**Bulk modulus and elastic constant C33 for a set of crystals of space group R3**

Given below are bulk modulus and elastic constant C33 of 7 crystals of space group R3, as calculated with MACE-MPA-0 using MACE 0.3.16. Mean atomic masses are taken from the formulas, not from the calculations.

```
crystal,bulk modulus (GPa),mean atomic mass (u),C33 (GPa)
LaSc2AlO6,148,35,208.0
AlGa5N6,159,38,351.5
Fe4Si3C,165,40,352.2
LaAlGa2O6,166,40,263.4
MgHf2ZnO6,149,54,214.7
Lu2MgHfO6,143,65,191.2
NiIr3Si4,250,93,385.9
```

The highest bulk modulus is found for NiIr3Si4 (250 GPa), the lowest for Lu2MgHfO6 (143 GPa). A tendency is seen: as the elastic constant C33 rises, the bulk modulus mostly rises with it. Against this trend, the bulk modulus of AlGa5N6 (159 GPa) is lower than that of LaAlGa2O6 (166 GPa), even though the elastic constant C33 of AlGa5N6 (351.5 GPa) is higher than that of LaAlGa2O6 (263.4 GPa). The mean bulk modulus is 152 GPa for the 4 crystals that contain oxygen and 191 GPa for all others.